All values in the table were calculated with MACE-MPA-0 in MACE and give the bulk modulus, maximum zone-centre phonon frequency without LO shift, minimum optical phonon frequency and density of 16 crystals that contain platinum.

```
crystal            bulk modulus (GPa)  max. phonon at Γ, no LO shift (cm⁻¹)  min. optical phonon at Γ (cm⁻¹)  density (g/cm³)
FeNiPdPt (Pmmm)                 193.1                                   214                           114.93            12.61
ScNiPtSi2 (I4mm)                136.0                                   356                           113.29             7.74
Fe3NiPdPt (Amm2)                177.0                                   219                           103.69            11.02
MnCo6Pt (P4/mmm)                169.2                                   211                           101.38            10.62
Co2CuPt (Cm)                    191.6                                   226                           101.33            12.40
CoNi2PtSi4 (Pm)                 174.0                                   391                            96.44             7.85
Co3PtSiGe3 (Pm)                 159.8                                   355                            95.78             9.34
CoPt (Imm2)                     238.8                                   212                            84.48            15.56
Co3Pt3Mo2 (Pmmm)                252.2                                   207                            81.24            14.39
Fe2Ni5Pd4Pt (Pm)                187.0                                   229                            72.29            10.76
Mn5Co3NiPt (P4mm)               174.5                                   269                            71.82             9.21
CdCoPt2O4 (P2/m)                129.3                                   542                            54.59            10.44
AlAuPt10P2 (Pmmm)               217.4                                   341                            51.08            17.08
PdPtSi2 (P2_1/m)                164.0                                   349                            50.46             9.91
GaPt7 (Fm-3m)                   236.7                                   193                            33.09            19.27
PtSnPbC (P3m1)                   63.7                                   492                            14.61            10.28
```

The bulk modulus is highest for Co3Pt3Mo2 (252.2 GPa) and lowest for PtSnPbC (63.7 GPa). Crystals with a higher bulk modulus tend to have a higher density. Against this tendency, CoNi2PtSi4 has a higher bulk modulus than CdCoPt2O4 (174.0 GPa and 129.3 GPa) and still a lower density (7.85 g/cm³ and 10.44 g/cm³). The calculations leave open whether all of these crystals can be made, and some of them exist only on paper.